A survey of films that contain phosphorus: computed band gap, ionisation energy and electron affinity

The table below collects the band gap, ionisation energy and electron affinity of 17 films that contain phosphorus, all of which were calculated at the LDA level with GPAW. The crystal structures used here had previously been relaxed with PBEsol.

| crystal | crystal structure | film | band gap (eV) | ionisation energy (eV) | electron affinity (eV) |
|---|---|---|---|---|---|
| CsKZn2P2(11-20) | – | 8 Å, Cs at the surface | 1.1 | 3.2 | 2.111 |
| Ga4InAs2P3(010) | Cm | 7.9 Å | 1.0 | 5.3 | 4.302 |
| AlGaSbP(11-20) | P3m1 | 6.1 Å | 0.4 | 5.2 | 4.883 |
| In2PN(11-20) | R3m | 7.6 Å | 0.6 | 5.3 | 4.699 |
| KNaZn2P2(11-20) | – | 8 Å, Na at the surface | 1.4 | 4.9 | 3.511 |
| Ga5Sb3AsP(100) | – | 8 Å, P at the surface | 0.8 | 5.0 | 4.211 |
| GaIn2P3(100) | I-4m2 | 4.0 Å | 1.4 | 5.5 | 4.108 |
| Cd2PI(11-20) | R3m | 6.5 Å | 1.5 | 5.6 | 4.069 |
| Al5As2P3(100) | Imm2 | 7.9 Å | 1.3 | 5.7 | 4.398 |
| KZnP(11-20) | – | 8 Å, K at the surface | 1.2 | 4.0 | 2.729 |
| Al2GaAs2P(11-20) | P3m1 | 7.9 Å | 1.1 | 5.6 | 4.478 |
| Ga5As3P2(100) | Imm2 | 7.9 Å | 1.0 | 5.3 | 4.315 |
| B2PN(11-20) | R3m | 5.8 Å | 1.1 | 5.5 | 4.485 |
| AlGa2As2P(010) | Imm2 | 11.9 Å | 0.9 | 5.3 | 4.335 |
| AlGaInP3(11-20) | P3m1 | 4.0 Å | 1.9 | 5.9 | 3.977 |
| Al2InAsP2(11-20) | P3m1 | 6.0 Å | 0.5 | 5.5 | 5.053 |
| CdGeP2(11-20) | R3m | 8.0 Å | 0.4 | 5.2 | 4.845 |

The data suggest that the electron affinity is generally smaller in crystals whose band gap is larger. A counterexample is provided by Al2GaAs2P(11-20), whose band gap is larger than that of Ga5Sb3AsP(100) (1.1 eV against 0.8 eV) while its electron affinity is larger (4.478 eV against 4.211 eV). The comparison of GaIn2P3(100) with CsKZn2P2(11-20) also breaks the pattern: with 1.4 eV against 1.1 eV, GaIn2P3(100) has the larger band gap of the two, while its electron affinity (4.108 eV) is larger than that of CsKZn2P2(11-20) (2.111 eV).